### Maximum atomic spin moment, volume per atom and density for crystals of two elements

Calculated values of maximum atomic spin moment, volume per atom and density for 19 crystals of two elements follow. Method: vdW-DF-cx. Program: SIESTA 5.4.2. Mean atomic mass: from the formula, not computed.

```
crystal,max. spin moment of an atom (μB),volume per atom (Å³),density (g/cm³),mean atomic mass (u)
RuMo (CsCl type),0.000,14.780,11.068,99
FeMo2 (CdI2 type),2.363,14.204,9.655,83
CoRu (CsCl type),1.284,12.139,10.944,80
FeRh (CsCl type),3.192,13.216,9.973,79
FeRu (CsCl type),2.493,12.578,10.358,78
MnZn (CsCl type),3.304,13.082,7.636,60
FeCu (P4/mmm),2.492,11.419,8.681,60
MnCo (CsCl type),2.685,11.234,8.416,57
VFe (CsCl type),0.881,11.541,7.682,53
MoP2 (Pa-3),1.540,17.574,4.973,53
CoCl2 (R-3m),2.459,19.797,3.630,43
CoCl2 (CdI2 type),2.474,18.826,3.817,43
NiCl2 (CdI2 type),1.424,19.062,3.763,43
NiCl2 (fluorite),1.371,18.161,3.950,43
NiCl2 (R-3m),1.424,19.257,3.725,43
AlCo (CsCl type),0.000,11.481,6.213,43
MnCl2 (R-3m),4.574,22.321,3.120,42
CrCl3 (R-3),2.946,21.619,3.041,40
CrO2 (P4_2/mnm),2.023,9.364,4.965,28
```

FeCu and CoCl2 (R-3m) have nearly the same maximum atomic spin moment (2.492 μB and 2.459 μB) but clearly different density (8.681 g/cm³ and 3.630 g/cm³). Sorting by the maximum atomic spin moment gives no recognizable order in the density. The mean maximum atomic spin moment is 3.521 μB among the 3 crystals that contain manganese and 1.773 μB among the others.